**Volume per atom and longitudinal speed of sound across crystals that contain niobium**

Below are volume per atom and longitudinal speed of sound of 12 crystals that contain niobium. All values come from SevenNet-0 calculations in SevenNet.

| crystal | volume per atom (Å³) | longitudinal speed of sound (km/s) |
|---|---|---|
| NbW3 (P2/m) | 16.621 | 4.55 |
| Ba3NbSn2O9 (P-3m1) | 14.981 | 5.50 |
| TaNbV2O10 (P4) | 13.997 | 5.64 |
| Ba4Hf2TiNbO12 (I4/mmm) | 14.335 | 6.11 |
| Sr4HfNb3O12 (P-1) | 13.636 | 6.22 |
| Ba3ZrNb2O9 (Cmmm) | 14.691 | 6.35 |
| Hf2Nb3N5 (I4/mmm) | 11.382 | 6.44 |
| TaNb3O8 (P2/m) | 12.206 | 6.57 |
| TaNb3C2N2 (C2/m) | 11.225 | 6.65 |
| Nb4CN3 (Cmmm) | 11.182 | 6.95 |
| TiNbN2 (P4/mmm) | 10.376 | 7.90 |
| Nb3VC4 (Pm-3m) | 10.962 | 8.23 |

The largest volume per atom is found for NbW3 and the smallest volume per atom for TiNbN2, at 16.621 Å³ and 10.376 Å³. In most cases, the volume per atom decreases as the longitudinal speed of sound increases. One exception is Ba3ZrNb2O9 compared with TaNbV2O10: its longitudinal speed of sound is higher (6.35 km/s against 5.64 km/s), but its volume per atom is larger (14.691 Å³ against 13.997 Å³). With almost equal longitudinal speed of sound, 6.35 km/s for Ba3ZrNb2O9 and 6.44 km/s for Hf2Nb3N5, the two differ clearly in volume per atom: 14.691 Å³ against 11.382 Å³.